## Listing of band gaps for crystals of space group P-3m1 that contain oxygen

We calculate band gaps for 12 crystals of space group P-3m1 that contain oxygen with LDA, using FLEUR, and list them below. All structures were relaxed with PBE before these calculations. The calculations do not produce the mean atomic mass. The formula determines it.

| crystal | mean atomic mass (u) | band gap (eV) |
|---|---|---|
| ScAlIn2O4 | 45.70 | 0.000 |
| BaSr2Ti3O9 | 40.01 | 1.713 |
| ScAlCu2O4 | 32.88 | 1.794 |
| LaAl2BiO6 | 49.78 | 2.140 |
| Gd2O3 | 72.50 | 2.696 |
| Mg2GeO4 | 26.46 | 3.205 |
| Zr2HfO6 | 50.77 | 3.253 |
| LaYAl2O6 | 37.78 | 3.300 |
| LuYAl2O6 | 41.38 | 3.362 |
| Li2ScAlO4 | 18.73 | 3.377 |
| BaSr2Hf3O9 | 66.14 | 3.527 |
| La2O3 | 65.16 | 3.727 |

The band gap and the mean atomic mass show no clear relation here. Averaged over the 3 crystals that contain scandium, the band gap is 1.724 eV. The others average 2.991 eV. Compare Mg2GeO4 and Zr2HfO6. Their band gaps nearly match at 3.205 eV and 3.253 eV, while their mean atomic masses stand clearly apart at 26.46 u and 50.77 u. Whether every crystal listed can be made remains open, since calculations of this kind do not show it. Some exist only on paper.